### Change in volume per atom and density of states near the Fermi level in a set of iron-doped crystals

All of the numbers in the following table come from calculations with PBEsol, run in VASP. They give the change in volume per atom and density of states near the Fermi level of 12 iron-doped crystals.

| crystal | crystal structure | defect | change in volume (%) | DOS within 0.4 eV of the Fermi level (states/eV per atom) |
|---|---|---|---|---|
| ZrCo2 | cubic Laves | Fe-doped, cell of 24 atoms | 0.23 | 1.25 |
| Nb3Al | Pm-3n | Fe-doped, cell of 32 atoms | -0.94 | 1.15 |
| AlCo | R-3m | Fe-doped, cell of 32 atoms | 0.39 | 0.92 |
| Ir | fcc | Fe-doped, cell of 27 atoms | -0.74 | 0.90 |
| AlRu | CsCl type | Fe-doped, cell of 32 atoms | -0.34 | 0.72 |
| CsCoCl3 | P6_3/mmc | Fe-doped, cell of 30 atoms | 0.39 | 0.65 |
| IrO2 | Pa-3 | Fe-doped, cell of 24 atoms | -2.17 | 0.59 |
| Cu | fcc | Fe-doped, cell of 27 atoms | -0.27 | 0.48 |
| Al3CoNiCu | Amm2 | Fe-doped, cell of 24 atoms | -0.24 | 0.47 |
| Al4Co2NiIr | P4/mmm | Fe-doped, cell of 32 atoms | -0.31 | 0.41 |
| ZnAl4Ni | I422 | Fe-doped, cell of 24 atoms | -0.22 | 0.40 |
| Co3NiSi8 | Cmmm | Fe-doped, cell of 24 atoms | 0.17 | 0.32 |

If we separate the crystals that contain iridium from the others, we find a mean change in volume per atom of -1.07 % for these 3 and -0.09 % for the remaining ones. Sorting the table by density of states near the Fermi level leaves the values of change in volume per atom in no recognisable order, so the two appear unrelated in this set.